**Calculated net spin moment per atom and density of states near the Fermi level of crystals of four elements**

This table summarizes net spin moment per atom and density of states near the Fermi level of 11 crystals of four elements, as computed at the LDA level with VASP. The structures used here come from relaxations with PBE. No conclusion on whether these crystals can be made follows from the calculations, and some have never been made.

```
crystal	structure	net moment per atom (μB)	DOS within 0.2 eV of the Fermi level (states/eV per atom)
Ba2VBiO6	P4/mmm	0.0	0.232
Ba2InReO6	Fm-3m	0.2	0.431
K2MoBr3Cl3	R3m	0.2	0.605
Mn2HgIr4Ge	R-3m	1.0	0.629
BaCoSeO	Cmcm	0.7	0.720
Co2Cu4PdPt	P4mm	0.5	0.794
Ti2Al2Cu3Ag	Pm	0.0	0.803
MnCoCuPd	Pmm2	1.4	0.958
MnNiPdPt	Pmmm	1.1	1.084
MnFe3Co2Ni2	Fmmm	2.0	1.161
MnCoNiPd	Pmmm	1.4	1.402
```

The highest density of states near the Fermi level in the table belongs to MnCoNiPd (1.402 states/eV per atom), the lowest to Ba2VBiO6 (0.232 states/eV per atom). Crystals with a larger net spin moment per atom tend to have a higher density of states near the Fermi level as well. Compared with Ti2Al2Cu3Ag, Mn2HgIr4Ge has a larger net spin moment per atom (1.0 μB versus 0.0 μB) and yet a lower density of states near the Fermi level (0.629 states/eV per atom versus 0.803 states/eV per atom). Among the 3 crystals that contain nickel, the mean density of states near the Fermi level is 1.216 states/eV per atom. For all others it is 0.646 states/eV per atom.